### Point defects in crystals that contain silicon: outward shift of the neighbours and maximum gap near the Fermi level

The table listed the outward shift of the neighbours and maximum gap near the Fermi level of 6 point defects in crystals that contain silicon, calculated with PBE in SIESTA 5.4.2.

| crystal | crystal structure | defect | mean outward shift of neighbours (Å) | max. gap near the Fermi level (eV) |
|---|---|---|---|---|
| Si3Ge5 | P-43m | Si-on-Ge antisite (next to 4 Ge), cell of 32 atoms | 0.0 | 0.391 |
| SiSn3O8 | Cmmm | O vacancy (next to 3 Sn), cell of 23 atoms | −0.1 | 1.139 |
| SnSiO4 | Cmmm | Sn-on-Si antisite, cell of 24 atoms | 0.2 | 1.483 |
| Sc2Si2O7 | C2/m | O vacancy (site 3 of 3), cell of 32 atoms | −0.2 | 2.534 |
| TiPtSi | I-4m2 | Pt vacancy, −0.8% biaxial strain in the (001) plane, cell of 23 atoms | −0.1 | 0.580 |
| Si3N4 | Fd-3m | Si vacancy (4-fold site), cell of 27 atoms | 0.3 | 2.261 |

No clear relation between the outward shift of the neighbours and the maximum gap near the Fermi level appeared in this table. The largest outward shift of the neighbours was calculated for the Si vacancy in Si3N4, at 0.3 Å, and the smallest outward shift of the neighbours for the O vacancy in Sc2Si2O7, at −0.2 Å.